### Calculated ionisation energy and band gap of films with (11-20) faces

This table covers 10 films with (11-20) faces. For each, it gives the ionisation energy and band gap, calculated with LDA in Quantum ESPRESSO. Before these calculations, all structures had been relaxed with r2SCAN.

| crystal | crystal structure | film | ionisation energy (eV) | band gap (eV) |
|---|---|---|---|---|
| KBrO3(11-20) | R3m | 17.8 Å | 6.7 | 3.89 |
| Mg3Se2S(11-20) | P3m1 | 8.3 Å | 6.4 | 2.73 |
| SiSn(11-20) | wurtzite | 8.5 Å, H-capped | 4.9 | 1.40 |
| Si3Sn(11-20) | P3m1 | 8.0 Å, H-capped | 4.9 | 1.40 |
| Cd2TeSe(11-20) | P3m1 | 8.9 Å | 5.8 | 1.35 |
| Al3AsPN(11-20) | P3m1 | 7.3 Å | 5.5 | 1.22 |
| HgCdTe2(11-20) | P3m1 | 9.2 Å | 5.4 | 1.02 |
| Cs2O(11-20) | R-3m | 8.3 Å | 2.4 | 0.73 |
| AlInSbP(11-20) | R3m | 10.7 Å | 5.2 | 0.73 |
| CaCuP(11-20) | P6_3/mmc | 8.0 Å | 3.9 | 0.69 |

A trend links the two properties. When the ionisation energy is higher, the band gap is usually larger as well. Compare Al3AsPN(11-20) with SiSn(11-20). The ionisation energy of Al3AsPN(11-20) is higher, at 5.5 eV against 4.9 eV. But its band gap is smaller, at 1.22 eV against 1.40 eV. For band gap, KBrO3(11-20) stands at the top with 3.89 eV. CaCuP(11-20) stands at the bottom with 0.69 eV. The 3 crystals that contain phosphorus have a mean band gap of 0.88 eV. The others have a mean of 1.79 eV.